**Computed volume per atom and density of selected crystals that contain titanium**

The table lists the volume per atom and density of 18 crystals that contain titanium, calculated with CHGNet 0.3.0 in the chgnet package. The mean atomic mass in the table is determined by the composition alone and is not an output of the calculations.

```
crystal                 volume per atom (Å³)  density (g/cm³)  mean atomic mass (u)
TiHgSbN (P3m1)                         24.09             6.62                 96.06
Ba2Ti2Fe2As4O (I4/mmm)                 20.38             5.91                 72.52
TiRu (CsCl type)                       14.69             8.42                 74.47
Ti3V2Si3 (P6_3/mcm)                    14.45             4.74                 41.22
TiV4Mo (F-43m)                         14.43             6.66                 57.93
TiSi2 (Fddd)                           14.16             4.07                 34.68
Ti4AlInO2 (P-6m2)                      14.14             5.36                 45.66
Ti5NiSi2B (Amm2)                       13.89             4.85                 40.56
BaTiO3 (Amm2)                          13.58             5.70                 46.64
HfTiSn2O6 (P4/mmm)                     13.26             7.01                 55.98
Sr2TiSnO6 (P4/mmm)                     13.12             5.54                 43.78
TiVO4 (Imm2)                           11.66             3.87                 27.13
Hf3TiN4 (Pm-3m)                        11.22            11.83                 79.92
TiTa2C3 (P-3m1)                        10.94            11.28                 74.30
TiO2 (rutile)                          10.69             4.13                 26.62
TiO2 (Pbcn)                            10.55             4.19                 26.62
ZrTi2MoN4 (R3m)                        10.42             6.75                 42.37
TiCrCN (Cm)                             9.18             5.69                 31.47
```

For most pairs of crystals in the table, the one with the higher density also has the higher mean atomic mass. Although the density of HfTiSn2O6 (7.01 g/cm³) is higher than that of TiHgSbN (6.62 g/cm³), the mean atomic mass of HfTiSn2O6 (55.98 u) is lower than that of TiHgSbN (96.06 u). The heavier atoms of TiHgSbN do not make it denser than HfTiSn2O6, because its volume per atom of 24.09 Å³ is sufficiently larger than the 13.26 Å³ of HfTiSn2O6. The same deviation occurs for ZrTi2MoN4 relative to Ba2Ti2Fe2As4O. The higher density belongs to ZrTi2MoN4 (6.75 g/cm³ vs. 5.91 g/cm³), but its mean atomic mass is lower (42.37 u vs. 72.52 u). The lower density of Ba2Ti2Fe2As4O relative to ZrTi2MoN4 despite its heavier atoms is explained by the volume per atom: 20.38 Å³ for Ba2Ti2Fe2As4O and 10.42 Å³ for ZrTi2MoN4.